Crystals that contain selenium, computed minimum direct gaps

For 10 crystals that contain selenium, the minimum direct gaps were calculated with r2SCAN+rVV10 using VASP. The results are collected in the following table. All calculations start from geometries relaxed with r2SCAN+D3(BJ). The column for mean atomic mass requires no calculation of the kind described above. It is determined by the formula.

| crystal | structure | mean atomic mass (u) | minimum direct gap (eV) |
|---|---|---|---|
| BiSb5Te7Se2 | Cm | 124.6 | 0.3 |
| Sb4Te5Se | P2/m | 120.4 | 0.2 |
| PtSeS | P-3m1 | 102.0 | 0.7 |
| WSeS | Pm | 98.3 | 1.4 |
| W3MoSeS7 | Pm | 79.2 | 1.7 |
| As2Se3 | C2/m | 77.4 | 0.8 |
| SnSeS | P2/m | 76.6 | 1.3 |
| As4TeSeS4 | Imm2 | 63.4 | 1.8 |
| Ga2SeS | P6_3mc | 62.6 | 1.8 |
| H5SeC9ClO | P-1 | 14.3 | 1.3 |

For the 6 entries that contain sulfur, the minimum direct gap averages 1.4 eV. The remaining entries average 0.7 eV. On the whole, the mean atomic mass is lower where the minimum direct gap is larger, though the tendency is not strict. W3MoSeS7 and H5SeC9ClO run against this tendency. W3MoSeS7 has the larger minimum direct gap of the two (1.7 eV against 1.3 eV), yet its mean atomic mass is higher (79.2 u against 14.3 u). Calculations of this kind do not establish whether all of these crystals can be made, and some of them exist only on paper.